**The distance to the site's neighbours and change in volume per atom of point defects in crystals that contain lithium**

The table below lists the distance to the site's neighbours and change in volume per atom of 11 point defects in crystals that contain lithium, all calculated with MACE-MPA-0 in MACE.

| crystal | crystal structure | defect | mean distance to neighbours (Å) | change in volume (%) |
|---|---|---|---|---|
| Li2ScTa | Pmm2 | 25% Zn | 2.925 | -2.704 |
| Li3NbS4 | P-43m | 4.17% Ga | 2.400 | -1.449 |
| LiGaSeS | Pmn2_1 | 25% As | 2.487 | -1.064 |
| NaLiTa2O6 | R3 | Mg-doped, cell of 40 atoms | 2.181 | -1.029 |
| LiTaO3 | R3c | W-doped, cell of 40 atoms | 2.013 | 0.267 |
| Li4Zn4As3P | P-43m | Si-doped, cell of 48 atoms | 2.526 | 0.666 |
| Li2FeTe2 | P-4m2 | 16.7% W | 2.694 | 0.690 |
| Ac4LiHgGe2 | R-3m | 25% Ba | 3.425 | 1.376 |
| Li2WSnO6 | R3 | Cd-doped, cell of 40 atoms | 2.169 | 3.052 |
| LiAl4Cu3O8 | C2 | Pb-doped, cell of 32 atoms | 2.408 | 4.773 |
| NaLi4Ag3S4 | P-43m | 12.5% Pb | 2.838 | 7.121 |

A quick scan shows that the distance to the site's neighbours ranges from 2.013 Å for W-doped LiTaO3 up to 3.425 Å for Ac4LiHgGe2 with 25% Ba. In this set of crystals, the distance to the site's neighbours does not tell us much about the change in volume per atom. The two show no clear connection.

Compare Mg-doped NaLiTa2O6 and Cd-doped Li2WSnO6: their distance to the site's neighbours is nearly the same (2.181 Å and 2.169 Å), but their change in volume per atom differs clearly (-1.029 % and 3.052 %). On average, the distance to the site's neighbours is 2.193 Å for the 4 crystals that contain oxygen and 2.756 Å for the remaining ones.